### Table of minimum optical phonon frequency, formation energy and volume per atom for crystals that contain germanium

The table lists the minimum optical phonon frequency, formation energy and volume per atom of 17 crystals that contain germanium. All values were calculated with MACE-MPA-0 in MACE 0.3.16.

```
crystal      structure  min. optical phonon at Γ (cm⁻¹)  formation energy (eV/atom)  volume per atom (Å³)
PdIr3SiGe         Pmma                              -91                     -0.2132                14.507
Ge2Bi2Te5           Cm                              -85                     -0.1464                33.739
Mn3FeGe4            R3                              105                     -0.1450                13.357
ZrSi2GeO8        I-42m                               68                     -2.4230                10.266
NbWMo2Ge8         Pmmm                               86                     -0.1381                15.808
CoGe             P2_13                              128                     -0.2054                12.392
HfNbGe2O8          I-4                              141                     -2.4816                10.419
Co3PdSi2Ge2         Pm                              115                     -0.3834                13.187
CoRu3Si2Ge2         Pm                              106                     -0.3974                13.958
CaYAgGe           C2/m                               69                     -0.5048                25.103
HfGeSnC           P3m1                              -45                      0.4572                19.742
Ge3Sn4Pb            Pm                               26                      0.0975                31.333
Ru5Si2Ge          P2/m                               78                     -0.3548                13.445
GeSn2C          Pmn2_1                               60                      0.4932                22.047
HfTa5Ge3C3        P3m1                              -36                      0.0795                17.327
PtIr7SiGe7          Cm                               37                     -0.4011                15.841
NiPd5SiGe2          Pm                               33                     -0.5117                14.854
```

Crystals with a higher minimum optical phonon frequency tend to have a smaller volume per atom. Compare CaYAgGe with PdIr3SiGe. With 69 cm⁻¹ against -91 cm⁻¹, CaYAgGe has the higher minimum optical phonon frequency. Its volume per atom, however, is larger, at 25.103 Å³ against 14.507 Å³.

Among these crystals, HfNbGe2O8 has the highest minimum optical phonon frequency (141 cm⁻¹) and PdIr3SiGe the lowest minimum optical phonon frequency (-91 cm⁻¹). Taken as a group, the 3 crystals that contain cobalt have a mean minimum optical phonon frequency of 116 cm⁻¹. The remaining crystals have a mean of 32 cm⁻¹. The minimum optical phonon frequency of ZrSi2GeO8 is 68 cm⁻¹, close to the 69 cm⁻¹ of CaYAgGe. The volume per atom, however, is 10.266 Å³ for ZrSi2GeO8 and 25.103 Å³ for CaYAgGe. The table lists phonon frequencies. Any negative entry marks an imaginary frequency, and so a structure that is not stable in this form. Such calculations leave open whether every one of these crystals can be made. Some of them exist only on paper.